**Crystals of space group P-3m1 compared by elastic constant C13, minimum optical phonon frequency and Young's modulus**

For a first look at crystals of space group P-3m1, the table shows the elastic constant C13, minimum optical phonon frequency and Young's modulus of 14 of them, as calculated with PBEsol in the unnamed code.

```
crystal	C13 (GPa)	min. optical phonon at Γ (cm⁻¹)	Young's modulus (GPa)
Zr3C2N	131.35	143.7	440.72
Zr2RuN3	187.76	141.0	426.48
Ti2RuC2N	232.38	118.7	341.32
Sc2GaN3	102.15	118.6	302.31
LaMg2Ge2	42.13	106.5	70.07
Hf2TiC2N	130.91	105.8	477.93
ZnNiGe2	54.12	104.2	107.79
PdPtSn2	95.55	94.3	108.52
Y3Mg2Al	16.01	93.4	77.06
TiAlWC	132.32	87.9	296.85
La3Sb2S	51.51	74.7	89.62
Sc2Se3	6.20	62.2	27.41
AlGaCu2O4	103.28	62.0	189.00
Rb2PdC2	10.21	37.7	39.12
```

The minimum optical phonon frequency runs from 37.7 cm⁻¹ for Rb2PdC2 up to 143.7 cm⁻¹ for Zr3C2N. As a general tendency, the Young's modulus is higher where the minimum optical phonon frequency is higher. Here is one case that does not fit: the minimum optical phonon frequency is 106.5 cm⁻¹ for LaMg2Ge2 and 87.9 cm⁻¹ for TiAlWC, while the Young's modulus is 70.07 GPa for LaMg2Ge2 and 296.85 GPa for TiAlWC, so LaMg2Ge2 has the lower Young's modulus of the two. A further exception shows up when we compare Y3Mg2Al with AlGaCu2O4. Even though Y3Mg2Al has the higher minimum optical phonon frequency of the two (93.4 cm⁻¹ versus 62.0 cm⁻¹), the Young's modulus of Y3Mg2Al is lower, with 77.06 GPa while AlGaCu2O4 reaches 189.00 GPa. For Hf2TiC2N, the minimum optical phonon frequency is 105.8 cm⁻¹ and the Young's modulus is 477.93 GPa. For ZnNiGe2, the minimum optical phonon frequency is close at 104.2 cm⁻¹, but the Young's modulus is clearly different at 107.79 GPa.